### Crystals that contain niobium: Poisson's ratio, Young's modulus and bulk modulus

Each of the 16 crystals that contain niobium below appears with its Poisson's ratio, Young's modulus and bulk modulus. The values come from calculations with MACE-MPA-0 in MACE 0.3.16.

```
crystal             structure  Poisson's ratio  Young's modulus (GPa)  bulk modulus (GPa)
Ta3Nb4C7                 C2/m            0.267                    495                 353
HfNb4C5                  R-3m            0.261                    459                 320
Ti3Nb3C2N4               P3m1            0.287                    356                 278
TaNb2CN2                P-6m2            0.342                    310                 327
ZrHfNbN3                 I4mm            0.320                    302                 280
Zr4NbN5                  R-3m            0.308                    300                 260
Ta2NbC3                Pmc2_1            0.362                    227                 275
Ta2NbSiC2                I4mm            0.320                    226                 210
Zr2TiNbO8                Pmmm            0.321                    221                 206
Nb12AlAgPt2              P2/m            0.304                    201                 171
NbNi2Si2               I4/mmm            0.327                    190                 183
CaNbO3       cubic perovskite            0.346                    177                 191
MgNb2S4                  Pnnm            0.239                    139                  89
CaNbVO6                   P-1            0.270                    116                  84
Zr6NbGeO16                 C2            0.420                     95                 199
CsNb2BiO7              P4/mmm            0.300                     91                  76
```

The table shows a tendency for the Young's modulus to increase along with the bulk modulus. Compare Zr6NbGeO16 with Nb12AlAgPt2: the bulk modulus of Zr6NbGeO16, 199 GPa, exceeds that of Nb12AlAgPt2, 171 GPa, yet the Young's modulus of Zr6NbGeO16, 95 GPa, is lower than the 201 GPa of Nb12AlAgPt2. The 6 crystals that contain carbon have a mean Young's modulus of 346 GPa, the others one of 183 GPa. Of all entries, Ta3Nb4C7 shows the highest Young's modulus (495 GPa), while CsNb2BiO7 shows the lowest (91 GPa).

Whether all of these crystals can be made is a question that calculations of this kind do not answer, and some of them exist only on paper.